# Calculated distance to the site's neighbours, gap between filled and empty levels and change in volume per atom of nickel-doped crystals

For 12 nickel-doped crystals, the distance to the site's neighbours, gap between filled and empty levels and change in volume per atom were calculated with r2SCAN using the unnamed code and are given below.

```
crystal,crystal structure,defect,mean distance to neighbours (Å),gap between filled and empty levels (eV),change in volume (%)
CuPN2,I-42d,"Ni-doped, cell of 32 atoms",1.8993,0.0,1.961
GeO2,P4_12_12,"Ni-doped, cell of 24 atoms",1.7857,0.8,-0.135
GaN,wurtzite,"Ni-doped, cell of 36 atoms",1.9445,1.1,-0.160
GaInO3,P6_3/mmc,"Ni-doped, cell of 40 atoms",1.9141,0.0,-0.369
CrFeO3,R-3,"Ni-doped, cell of 40 atoms",1.9876,0.0,-0.592
LiNbO3,R-3,"Ni-doped, cell of 40 atoms",2.1206,0.0,-0.672
CdSiP2,I-42d,"Ni-doped, cell of 32 atoms",2.1833,0.0,-0.730
Ge,P6_3/mmc,"Ni-doped, cell of 48 atoms",2.2807,0.0,-0.836
BaTiO3,Amm2,"Ni-doped, cell of 40 atoms",1.9522,0.9,-1.401
BaSrTi2O6,R3m,"Ni-doped, cell of 40 atoms",1.9264,0.8,-1.625
Cu2ZnSnS4,I-4,"Ni-doped, cell of 40 atoms",2.2332,0.0,-2.114
ZnSnP2,I-42d,"Ni-doped, cell of 40 atoms",2.2417,0.0,-2.300
```

Among these crystals, the change in volume per atom of Ni-doped CuPN2 is largest, at 1.961 %. That of Ni-doped ZnSnP2 is smallest, at −2.300 %. In most cases, the change in volume per atom is smaller where the distance to the site's neighbours is larger.

Ni-doped LiNbO3 departs from this trend: its distance to the site's neighbours of 2.1206 Å exceeds the 1.9264 Å of Ni-doped BaSrTi2O6, yet its change in volume per atom of −0.672 % is larger than the −1.625 % of Ni-doped BaSrTi2O6. Although Ni-doped CuPN2 and Ni-doped GaInO3 share almost the same distance to the site's neighbours (1.8993 Å, 1.9141 Å), their changes in volume per atom differ clearly, at 1.961 % and −0.369 %.